**Calculated maximum shift of a host atom and density of states near the Fermi level of point defects in crystals that contain tantalum**

Consider the 9 point defects in crystals that contain tantalum in the table below, whose maximum shift of a host atom and density of states near the Fermi level have been obtained from LDA calculations run in VASP.

| crystal | crystal structure | defect | max. shift of a host atom (Å) | DOS within 0.4 eV of the Fermi level (states/eV per atom) |
|---|---|---|---|---|
| TaNb2N3 | P-6m2 | Nb-on-Ta antisite, cell of 24 atoms | 0.009 | 0.118 |
| HfTaC2 | R-3m | Ta-on-Hf antisite, cell of 28 atoms | 0.030 | 0.271 |
| TaNbVN3 | P3m1 | Nb-on-V antisite, cell of 24 atoms | 0.046 | 0.144 |
| Ta5Si3 | I4/mcm | Ta-on-Si antisite (10-fold site), cell of 32 atoms | 0.056 | 0.410 |
| HfTaCN | R3m | Ta vacancy, cell of 27 atoms | 0.125 | 0.222 |
| Ta2NbAl9 | C2/m | Ta vacancy, cell of 35 atoms | 0.133 | 0.197 |
| TiTaAl6 | Cmmm | Al vacancy (site 2 of 3), +1.5% biaxial strain in the (001) plane, cell of 31 atoms | 0.170 | 0.440 |
| TaCo3CuW | R3m | Co-on-Ta antisite, cell of 24 atoms | 0.280 | 1.343 |
| TaS2 | – | S vacancy, sheet, cell of 35 atoms | 0.439 | 0.333 |

There is a general tendency for the density of states near the Fermi level to be higher in crystals whose maximum shift of a host atom is larger, even if not every pair follows it. A case that runs against it is the Ta vacancy in Ta2NbAl9, whose maximum shift of a host atom of 0.133 Å exceeds the 0.030 Å of the Ta-on-Hf antisite in HfTaC2, while its density of states near the Fermi level of 0.197 states/eV per atom is lower than the value for the Ta-on-Hf antisite in HfTaC2, 0.271 states/eV per atom.

Among the crystals, 3 contain niobium. Their mean density of states near the Fermi level is 0.153 states/eV per atom, against 0.503 states/eV per atom for the others. The density of states near the Fermi level is highest for the Co-on-Ta antisite in TaCo3CuW, at 1.343 states/eV per atom, and lowest for the Nb-on-Ta antisite in TaNb2N3, at 0.118 states/eV per atom.